Table of effective hole mass, band gap and effective electron mass for crystals that contain lithium

We ran PBEsol+D3(BJ) calculations in SIESTA on 12 crystals that contain lithium, and the table shows the resulting effective hole mass, band gap and effective electron mass.

```
crystal               hole mass (mₑ)  band gap (eV)  electron mass (mₑ)
K2LiBiCl6 (P4/mmm)              0.22            1.3               0.196
LiCuS (half-Heusler)            0.44            1.2               0.210
Li2CdSnS4 (I-42m)               0.54            1.9               0.240
Na5Li3Te4 (P-43m)               0.57            2.6               0.227
Li2S (rutile)                   0.82            2.6               0.467
LiGaO2 (P4/mmm)                 1.17            0.9               0.163
CsLiSnN2 (P-4m2)                1.41            0.6               0.216
LiC (Immm)                      1.60            2.8               0.523
Li4SO (P-43m)                   1.79            2.7               0.414
Rb2LiBiCl6 (P4/mmm)             1.92            1.1               0.202
Cs2LiBiCl6 (P4/mmm)             2.11            0.9               0.211
Li3SbO4 (P-43m)                 4.83            3.3               0.787
```

On the whole, the band gap follows the effective electron mass: where the effective electron mass is larger, the band gap tends to be larger too. CsLiSnN2 and K2LiBiCl6 break the pattern: CsLiSnN2 has the larger effective electron mass of the two (0.216 mₑ versus 0.196 mₑ), and still its band gap (0.6 eV) is smaller than that of K2LiBiCl6 (1.3 eV).